**A table of density of states near the Fermi level and distance to the site's neighbours for point defects in crystals that contain hafnium**

All values in the table are calculated results: the density of states near the Fermi level and distance to the site's neighbours of 13 point defects in crystals that contain hafnium, obtained with PBE in VASP.

```
crystal	crystal structure	defect	DOS within 0.4 eV of the Fermi level (states/eV per atom)	mean distance to neighbours (Å)
Hf2S	P6_3/mmc	25% Zr, −0.8% biaxial strain in the (0001) plane	0.5	2.64
Hf5C2N3	R-3m	16.7% Si	0.3	2.48
ZrHf2BC2	P3m1	Ti-doped, cell of 24 atoms	0.3	2.31
HfPd2	I4/mmm	11.1% Y, +2.4% biaxial strain in the (001) plane	0.6	2.92
Ba2HfTaO6	P4/mmm	16.7% N	0.0	2.11
HfTiSi4	F222	Nb-doped, cell of 36 atoms	0.3	2.77
ZrHf	WC type	5.56% Ta	1.0	3.15
HfTaSi	Fmmm	8.33% Nb	0.5	3.10
HfTiC2	Pmmn	Mo-doped, cell of 32 atoms	0.2	2.21
ZrHfN2	P4/mmm	Mo-doped, cell of 32 atoms	0.3	2.29
Zr2Hf5N7	C2/m	7.14% O	0.3	2.35
Hf3TiCN3	P4mm	8.33% Nb	0.3	2.25
ZrHf7C8	C2/m	12.5% N	0.2	2.33
```

- Most of the time, the crystals whose density of states near the Fermi level is higher are also the ones whose distance to the site's neighbours is larger.
- One case that goes against this is Hf3TiCN3 with 8.33% Nb compared with ZrHf7C8 with 12.5% N. With a density of states near the Fermi level of 0.3 states/eV per atom against 0.2 states/eV per atom, Hf3TiCN3 with 8.33% Nb has the higher density of states near the Fermi level, but its distance to the site's neighbours of 2.25 Å is smaller than the 2.33 Å of ZrHf7C8 with 12.5% N.
- The distance to the site's neighbours ranges from 2.11 Å for Ba2HfTaO6 with 16.7% N up to 3.15 Å for ZrHf with 5.56% Ta.
- For the 5 crystals in the table that contain carbon, the mean distance to the site's neighbours comes to 2.32 Å. For all the others it is 2.67 Å.